We ran PET-OMAD-S in UPET on 8 crystals that contain tellurium. What came out is the entropy at 298 K, elastic constant C44, linear thermal expansion coefficient at 300 K and maximum zone-centre phonon frequency without LO shift you see in the table.

| crystal | entropy at 298 K (J/(K·mol of atoms)) | C44 (GPa) | linear thermal expansion at 300 K (×10⁻⁶/K) | max. phonon at Γ, no LO shift (cm⁻¹) |
|---|---|---|---|---|
| RuTe2 (Pa-3) | 33 | 60.4 | 7.42 | 224 |
| Pb3TeSe2 (P-3m1) | 53 | 43.1 | 24.30 | 127 |
| SnPbTe2 (R-3m) | 53 | 42.8 | 32.37 | 109 |
| Zn4TeSe3 (P-43m) | 38 | 36.8 | 7.76 | 203 |
| Bi4Te3 (R-3m) | 53 | 31.2 | 13.59 | 130 |
| ZnCdTe2 (R3m) | 44 | 16.1 | 6.91 | 178 |
| MgZn2TeSe2 (P3m1) | 37 | 15.2 | 7.36 | 278 |
| InTe (rock salt) | 50 | 13.4 | 24.22 | 88 |

Put the maximum zone-centre phonon frequency without LO shift next to the entropy at 298 K. Mostly, when one goes up, the other goes down. But look at Pb3TeSe2 and InTe. Pb3TeSe2 has the higher maximum zone-centre phonon frequency without LO shift, 127 cm⁻¹ against 88 cm⁻¹. Yet its entropy at 298 K is higher: 53 J/(K·mol of atoms) against 50 J/(K·mol of atoms). The maximum zone-centre phonon frequency without LO shift runs from 88 cm⁻¹ for InTe up to 278 cm⁻¹ for MgZn2TeSe2. There are 3 crystals here that contain zinc. On average their maximum zone-centre phonon frequency without LO shift is 220 cm⁻¹, against 136 cm⁻¹ for the remaining ones.